So what's in the table: 11 crystals of three elements, with density and minimum direct gap for each, worked out using vdW-DF in SIESTA 5.4.2.

```
crystal          structure  density (g/cm³)  minimum direct gap (eV)
Al3GaO6                 R3            4.382                    4.348
ZrHfO4                  Pc            7.823                    4.088
CsReO4            I4_1/amd            4.687                    4.082
MgTiO3                P4mm            3.013                    3.153
GaAlN2               P-4m2            4.486                    2.693
HgGe2Br6             P-3m1            4.797                    2.171
Rb2TeBr6             Fm-3m            3.908                    2.095
CaSnO3    cubic perovskite            4.873                    1.477
MgCdSe2               P3m1            4.170                    1.363
MoSBr                F-43m            5.152                    0.864
Rb2SnBr6             Fm-3m            3.973                    0.799
```

Of all the crystals listed, Al3GaO6 comes out with the largest minimum direct gap, 4.348 eV, while Rb2SnBr6 has the smallest, 0.799 eV. There's no obvious trend connecting minimum direct gap with density in these data.